On the density and mean nearest-neighbour distance of crystals of space group P4/nmm

Calculations with PET-OMAD-S in UPET 0.3.1 yield the density and mean nearest-neighbour distance for 8 crystals of space group P4/nmm. These values make up the table. The formula alone fixes the mean atomic mass listed in the table.

| crystal | density (g/cm³) | mean nearest-neighbour distance (Å) | mean atomic mass (u) |
|---|---|---|---|
| InSb | 7.1 | 2.995 | 118.3 |
| AgAu | 15.1 | 2.855 | 152.4 |
| NiAg2Sn | 10.1 | 2.701 | 98.3 |
| LaCuTeO | 7.3 | 2.510 | 86.5 |
| BaNiS2 | 5.2 | 2.483 | 65.0 |
| Cu2Si | 6.9 | 2.363 | 51.7 |
| LiFeP | 4.0 | 2.324 | 31.3 |
| Nb2CN | 8.1 | 2.176 | 53.0 |

The mean nearest-neighbour distance broadly follows the mean atomic mass. One exception is AgAu. Its mean atomic mass of 152.4 u exceeds the 118.3 u of InSb, but its mean nearest-neighbour distance (2.855 Å) is smaller than that of InSb (2.995 Å). The mean nearest-neighbour distance ranges from 2.176 Å for Nb2CN to 2.995 Å for InSb.